We run PBEsol calculations in VASP 6.6.1 on 12 crystals that contain zinc and collect their longitudinal speed of sound and shear modulus in the table below. These results leave open whether every crystal in the list can be made, and some of them exist only on paper.

| crystal | structure | longitudinal speed of sound (km/s) | shear modulus (GPa) |
|---|---|---|---|
| ZnIn2SnO6 | R3 | 5.8 | 57.6 |
| ZnCdRh4O8 | F-43m | 5.8 | 47.2 |
| ZnCuP | half-Heusler | 5.1 | 36.7 |
| MgZn3Cd2O6 | P31m | 5.4 | 30.6 |
| Zn3SnTe4 | Pm-3m | 3.8 | 29.6 |
| Zn3CdS4 | Cm | 5.0 | 28.0 |
| MgZn2Cd3O6 | P31m | 5.1 | 24.7 |
| Mg3ZnS4 | P-43m | 6.0 | 21.0 |
| ZnCdSe2 | Cm | 3.9 | 19.9 |
| ZnAg2SnS4 | I-42m | 4.3 | 18.9 |
| ZnInAgTe3 | Cm | 3.4 | 16.8 |
| ZnCd2HgTe4 | Cm | 3.2 | 16.0 |

Mg3ZnS4 has the highest longitudinal speed of sound in the table, 6.0 km/s, and ZnCd2HgTe4 has the lowest, 3.2 km/s. Longitudinal speed of sound and shear modulus tend to move together here: a higher longitudinal speed of sound usually comes with a higher shear modulus. One exception shows up with Mg3ZnS4 and ZnCuP: Mg3ZnS4 has the higher longitudinal speed of sound (6.0 km/s against 5.1 km/s), and still its shear modulus is lower, 21.0 GPa against 36.7 GPa. If we split the table, the 3 crystals that contain tellurium average 3.5 km/s in longitudinal speed of sound, while the rest average 5.2 km/s.